Crystals of space group Cm: calculated minimum direct gaps

For this numerical experiment the minimum direct gaps of 14 crystals of space group Cm were calculated with PBE0@PBE, using GPAW, and the results are collected in the following table. Before these calculations, the crystal structures had been relaxed with PBE. The mean atomic mass listed for each crystal follows from its formula alone and does not come from the calculations.

```
crystal,minimum direct gap (eV),mean atomic mass (u)
Al5InAs3P3,2.72,47.28
Al3Ga2As2P3,3.12,46.32
Cd4Se3S,2.05,89.83
Ga5InP6,2.60,54.11
AlGa3O6,5.01,33.21
YAl4GaN6,4.79,29.22
Y5GaN6,2.62,49.86
Al3Ga3P5N,1.41,38.25
AlGa2InAs4,1.41,72.62
Al2Ga2InAs5,1.81,68.28
Cd4SeS3,2.49,78.10
Al4GaInN6,4.00,31.38
AlIn2As2P,1.73,72.91
In2GeSnO7,3.96,48.45
```

The 5 crystals that contain arsenic have a mean minimum direct gap of 2.16 eV, while the remaining crystals average 3.21 eV. Crystals with a higher mean atomic mass tend to have a smaller minimum direct gap, although the trend is not strict. One pair that departs from this trend is Ga5InP6 and Al3Ga3P5N. Although the mean atomic mass of Ga5InP6 is higher (54.11 u compared with 38.25 u), its minimum direct gap of 2.60 eV is larger than the 1.41 eV found for Al3Ga3P5N.